## Calculated band gaps for crystals that contain tantalum

For 10 crystals that contain tantalum, band gaps were computed at the G0W0@PBE level with ABINIT, as listed below. Geometry relaxation was done separately, with PBE. The mean atomic mass is not a calculated result. It follows from the formula.

| crystal | mean atomic mass (u) | band gap (eV) |
|---|---|---|
| TaInN2F2 (P-4m2) | 60 | 1.99 |
| KTaSO2 (P4/mmm) | 57 | 1.57 |
| TaAlO4 (P-4m2) | 45 | 4.63 |
| NaTaO3 (cubic perovskite) | 50 | 3.66 |
| YTaO4 (P-4m2) | 56 | 3.84 |
| TaFeSb (half-Heusler) | 120 | 0.66 |
| LaTaO4 (P-4m2) | 64 | 3.28 |
| ScTaO4 (Cmmm) | 48 | 4.01 |
| TaAsO4 (Cmmm) | 53 | 1.92 |
| TaBrO2 (P4/mmm) | 73 | 2.20 |

Where the mean atomic mass is higher, the band gap is usually smaller. The trend breaks for LaTaO4 and TaAsO4. Although the mean atomic mass of LaTaO4 is higher, at 64 u against 53 u, its band gap of 3.28 eV is larger than the 1.92 eV of TaAsO4.